We calculated the elastic constant C12, minimum optical phonon frequency and Poisson's ratio of 12 crystals of space group P4/mmm with PBEsol, using SIESTA, and the results are collected in the table.

| crystal | C12 (GPa) | min. optical phonon at Γ (cm⁻¹) | Poisson's ratio |
|---|---|---|---|
| YHF2 | 11.81 | 76.9 | 0.31 |
| LiAgO | 12.92 | 46.6 | 0.31 |
| LiBi | 25.22 | 200.0 | 0.33 |
| Li6BrClO2 | 33.04 | 116.0 | 0.19 |
| MgZnSe2 | 48.30 | 57.3 | 0.24 |
| Ge2TeSe | 50.31 | -113.4 | 0.20 |
| SrCaSn2O6 | 75.15 | -131.0 | 0.27 |
| CuAg | 82.60 | 161.7 | 0.35 |
| Ba2ZrTaO6 | 90.31 | 93.2 | 0.26 |
| KRu2BiO6 | 107.62 | -49.3 | 0.32 |
| ZrTiN2 | 207.27 | 226.7 | 0.24 |
| Nb2SiN | 208.70 | -162.1 | 0.29 |

Of all the crystals listed, ZrTiN2 has the highest minimum optical phonon frequency (226.7 cm⁻¹) and Nb2SiN the lowest (-162.1 cm⁻¹). In this set, the elastic constant C12 does not follow the minimum optical phonon frequency in any recognisable way.

Where a frequency in the table carries a minus sign, it stands for an imaginary mode. Such a mode indicates that the structure, as given, is not stable.